### Crystals that contain silicon: formation energy and volume per atom

The values in the table are computed ones: the formation energy and volume per atom of 13 crystals that contain silicon, from RPBE runs in SIESTA.

\begin{tabular}{lrrr}
\hline
crystal & structure & formation energy (eV/atom) & volume per atom (Å³) \\
\hline
TiSiO4 & F-43m & -2.73 & 21.3 \\
LaIrSi3 & I4mm & -0.81 & 18.6 \\
TiSi & rock salt & -0.41 & 16.9 \\
Ti3PdSi4 & Pm & -0.56 & 15.3 \\
Co2PdRuSi8 & P4/mmm & -0.29 & 14.6 \\
Co2PtRuSi8 & P4/mmm & -0.34 & 14.6 \\
IrSi & Pnma & -0.66 & 14.6 \\
VNi3Si8 & Cmmm & -0.15 & 14.3 \\
SiO2 & P6\_222 & -2.47 & 14.2 \\
HfSiC2 & P-4m2 & -0.02 & 13.5 \\
Ni4Si3Ge & Pm & -0.38 & 12.9 \\
Ta3Al2SiC5 & P1 & -0.01 & 11.3 \\
SiC & NiAs type & 0.57 & 8.7 \\
\hline
\end{tabular}

If you compare two crystals from the table, the one with the higher formation energy usually has the smaller volume per atom. The tendency does not hold for TiSi and SiO2. The formation energy of TiSi is higher, -0.41 eV/atom compared with -2.47 eV/atom, but its volume per atom, 16.9 Å³, is larger than that of SiO2, 14.2 Å³. Of the crystals in the table, 3 contain carbon. Their mean formation energy is 0.18 eV/atom, while the others have a mean of -0.88 eV/atom. SiC has the highest formation energy in the table, at 0.57 eV/atom, and TiSiO4 has the lowest formation energy, at -2.73 eV/atom.

Measured volumes are usually slightly smaller than those from RPBE, and measured densities correspondingly slightly higher.